# Table: formation energy and Fermi velocity for crystals of three elements

Below are 13 crystals of three elements with their formation energy and Fermi velocity, each calculated in GPAW 26.7.0 using rSCAN.

| crystal | formation energy (eV/atom) | mean Fermi velocity (×10⁵ m/s) |
|---|---|---|
| TiNbRu2 (Heusler) | -0.520 | 3.5 |
| ZnAlPd (half-Heusler) | -0.426 | 10.8 |
| CuRh2Sn (Heusler) | -0.368 | 5.5 |
| ZnAlAu (half-Heusler) | -0.296 | 12.5 |
| AlCuPt (half-Heusler) | -0.287 | 9.6 |
| NiRh2Sn (Heusler) | -0.263 | 1.8 |
| LuCdSn (half-Heusler) | -0.167 | 6.4 |
| Mg2AuGe (F-43m) | -0.053 | 8.4 |
| AgAu2Sn (P-6m2) | 0.021 | 8.6 |
| Mg2AgGe (F-43m) | 0.074 | 8.7 |
| ZnAlCo (half-Heusler) | 0.078 | 5.7 |
| Mg2CuGe (F-43m) | 0.121 | 9.4 |
| NbIrRu2 (Heusler) | 0.136 | 2.5 |

Sorted by Fermi velocity, the crystals show no clear pattern in formation energy.